### Results for point defects in crystals that contain oxygen: maximum gap near the Fermi level and maximum atomic spin moment

We calculate the maximum gap near the Fermi level and maximum atomic spin moment of 7 point defects in crystals that contain oxygen with PW91, using SIESTA 5.4.2, and collect the results in the table below. A relaxation with LDA precedes these calculations and fixes the structures.

```
crystal     crystal structure                                      defect  max. gap near the Fermi level (eV)  max. spin moment of an atom (μB)
SiO2                 P4_12_12                Si vacancy, cell of 23 atoms                                3.86                              0.86
Mg2AlGa3O8               Imm2  Ga vacancy (4-fold site), cell of 27 atoms                                2.79                              0.61
HfTiO4                P-42_1m                  Nb-doped, cell of 24 atoms                                2.52                              0.25
Ba2CaMoO6                I4/m                                     16.7% F                                2.19                              0.70
Ta2O5                    Cmmm                                      25% Zr                                2.09                              0.20
Mg4CdCuO6                P2/m                                     4.17% N                                1.64                              0.65
MgZn2O3                  P3m1                                    12.5% Ni                                0.73                              1.55
```

In this table the maximum gap near the Fermi level and the maximum atomic spin moment show no clear relation.